Using CP2K 2026.2 with LDA, the net spin moments per atom were calculated for 8 crystals of space group C2/m. The table below shows what came out. The crystal structures used here were relaxed beforehand with a different method, rev-vdW-DF2. The column with the mean atomic mass is different from the others, because it depends only on the formula and not on any calculation.

```
crystal,net moment per atom (μB),mean atomic mass (u)
ScMnSe3,0.000,67.4
V2NiO6,0.222,28.5
MnH2O2,0.000,17.8
CrPS4,0.500,35.2
CrPSe4,0.491,66.5
MnAsSe3,0.000,73.4
MnSbSe3,0.000,82.7
CrPTe3,0.549,93.2
```

In this table, the net spin moment per atom and the mean atomic mass do not seem to be related in any clear way. It is instructive to compare CrPS4 with CrPSe4. Their net spin moment per atom is almost the same (0.500 μB and 0.491 μB), yet the mean atomic mass is 35.2 u for CrPS4 and 66.5 u for CrPSe4. Taking the mean net spin moment per atom over the 3 crystals that contain chromium gives 0.513 μB. For the remaining crystals, the mean is 0.044 μB.